The table below gives the ionisation energy, minimum direct gap and electron affinity of 8 sheets that contain antimony. I calculated all values with PBE+D3 in VASP. The structures used here had previously been relaxed with PBE+D3(BJ).

```
crystal,form,ionisation energy (eV),minimum direct gap (eV),electron affinity (eV)
MgSbSe3,3 layers,5.88,1.08,5.0
Sb4Se3S3,single layer,5.49,0.83,4.9
BiSbTe2Se,3 layers,4.84,0.32,4.5
BiSbTe3,3 layers,4.73,0.34,4.4
BiSb3Te4Se2,single layer,4.96,0.99,4.3
Bi3SbTe6,single layer,5.19,1.17,4.3
Sb2Se3,2 layers,4.96,0.87,4.2
Sb2Te3,2 layers,4.63,0.41,4.2
```

Where one crystal has a larger minimum direct gap than another, its ionisation energy is in most cases higher too. The tendency does not hold for BiSb3Te4Se2 and Sb4Se3S3. The minimum direct gap is 0.99 eV for BiSb3Te4Se2 and 0.83 eV for Sb4Se3S3, so it is larger for BiSb3Te4Se2, whereas the ionisation energy of BiSb3Te4Se2 (4.96 eV) is lower than that of Sb4Se3S3 (5.49 eV). Sb2Te3 and BiSbTe2Se form another exception. In my results the minimum direct gap of Sb2Te3 is 0.41 eV and that of BiSbTe2Se is 0.32 eV, making it the larger minimum direct gap of the two. The ionisation energy of Sb2Te3, however, is 4.63 eV, which is lower than the 4.84 eV found for BiSbTe2Se. Of the crystals in the table, Bi3SbTe6 has the largest minimum direct gap (1.17 eV) and BiSbTe2Se the smallest (0.32 eV).